Point defects in crystals that contain bismuth: change in volume per atom and distance to the site's neighbours

Below are 12 point defects in crystals that contain bismuth with their change in volume per atom and distance to the site's neighbours. The values come from rev-vdW-DF2 calculations in VASP.

| crystal | crystal structure | defect | change in volume (%) | mean distance to neighbours (Å) |
|---|---|---|---|---|
| Bi4Se3 | R-3m | 6.25% Pb | 0.02 | 3.0729 |
| GaGe2BiTe5 | P3m1 | 20% Br | 2.19 | 3.2615 |
| BiIO | P4/nmm | Pb-doped, cell of 24 atoms | 2.20 | 2.5284 |
| BiSBr | Pnma | Cl-doped, cell of 24 atoms | -0.72 | 2.9239 |
| Bi2Se | P-3m1 | 4.17% Fe | -2.32 | 2.8542 |
| BiSbTe3 | P3m1 | 11.1% As | -4.47 | 3.0243 |
| Ge2BiAsTe5 | P3m1 | 5% Br | -0.28 | 3.1152 |
| GeBi4Te7 | P-3m1 | 4.76% As | -1.82 | 3.0759 |
| Bi2SeO5 | Aem2 | Hf-doped, cell of 32 atoms | -3.35 | 2.0755 |
| Bi2S3 | R-3m | 16.7% Sb | 2.73 | 3.0246 |
| Bi2BrClO2 | P4mm | Pb-doped, cell of 24 atoms | 0.65 | 2.4106 |
| BiSb3Se6 | R3m | Ge-doped, cell of 30 atoms | -1.52 | 2.8491 |

In this table the change in volume per atom and the distance to the site's neighbours show no clear relation. GaGe2BiTe5 with 20% Br and Pb-doped BiIO have nearly the same change in volume per atom (2.19 % and 2.20 %) but clearly different distances to the site's neighbours (3.2615 Å and 2.5284 Å).